Gap between filled and empty levels and maximum atomic spin moment of point defects in crystals that contain iodine

Here we report the gap between filled and empty levels and maximum atomic spin moment for 7 point defects in crystals that contain iodine, all calculated with PBE using GPAW 26.7.0.

```
crystal	crystal structure	defect	gap between filled and empty levels (eV)	max. spin moment of an atom (μB)
Sr2TlAsI2	P-6m2	As vacancy, +0.75% biaxial strain in the (0001) plane, cell of 23 atoms	0.00	0.01
Na3LiI4	P-43m	Li vacancy, cell of 31 atoms	0.00	0.09
LiI	wurtzite	Li vacancy, −1.2% biaxial strain in the (0001) plane, cell of 35 atoms	0.00	0.10
RbI	rock salt	Cu interstitial, cell of 33 atoms	0.27	0.19
CsTlICl	P4mm	25% Se	0.14	0.20
Cs2SnI3Br3	Fmm2	16.7% S	0.44	0.30
GeI2	–	I-on-Ge antisite, sheet, cell of 36 atoms	0.32	0.68
```

A larger maximum atomic spin moment generally goes with a larger gap between filled and empty levels in this table. Compare CsTlICl with 25% Se with the Cu interstitial in RbI: CsTlICl with 25% Se has a larger maximum atomic spin moment (0.20 μB against 0.19 μB), and still its gap between filled and empty levels is smaller (0.14 eV against 0.27 eV).